Calculated band gaps for crystals that contain scandium

For 8 crystals that contain scandium, the table reports the band gaps, computed at the WC level in FLEUR. Structural relaxation was carried out separately, with PBE, before the properties were computed. The mean atomic mass is not a calculated result. It follows directly from the chemical formula.

```
crystal    structure  mean atomic mass (u)  band gap (eV)
Sc2InN3         C2/m                 41.13          0.956
YScInN3         I4mm                 48.45          0.629
Sc4AlInN6       Cmmm                 33.81          0.413
Sc4AlN5         C2/m                 27.68          0.187
ScAuGe      P4_2/mmc                104.85          0.000
ScS        rock salt                 38.51          0.000
Y3ScCu4        Im-3m                 70.73          0.000
ScCo3B2       P6/mmm                 40.56          0.000
```

Sc2InN3 and ScCo3B2 have nearly the same mean atomic mass (41.13 u and 40.56 u) but clearly different values of the band gap (0.956 eV and 0.000 eV). The values of the mean atomic mass and of the band gap appear unrelated across these crystals. Separating the 3 crystals that contain indium from the others gives mean values of the band gap of 0.666 eV and 0.037 eV, respectively.